## Table of maximum gap near the Fermi level and distance to the site's neighbours for point defects in crystals that contain molybdenum

The table below gives the maximum gap near the Fermi level and distance to the site's neighbours of 8 point defects in crystals that contain molybdenum. I calculated all values with PBEsol in VASP.

```
crystal,crystal structure,defect,max. gap near the Fermi level (eV),mean distance to neighbours (Å)
MoS2,–,"12.5% Sb, sheet",1.28,2.780
MoTeS,–,"Sb-doped, sheet, cell of 36 atoms",1.05,2.762
BaMoO4,I4_1/a,12.5% Sr,3.96,2.642
Mo3SeS5,–,"20% Br, sheet",1.32,2.642
MoSe2,–,"8.33% V, sheet",1.49,2.467
MoO3,–,"12.5% Ta, sheet",1.30,1.941
MoPO5,P4/n,"Sn-doped, cell of 28 atoms",2.29,1.931
WMoO6,P4mm,"H-doped, cell of 32 atoms",0.28,1.738
```

No clear trend links the maximum gaps near the Fermi level in the table to the distances to the site's neighbours. A similar maximum gap near the Fermi level need not mean a similar distance to the site's neighbours. MoS2 with 12.5% Sb and MoO3 with 12.5% Ta have maximum gaps near the Fermi level of 1.28 eV and 1.30 eV, but distances to the site's neighbours of 2.780 Å and 1.941 Å.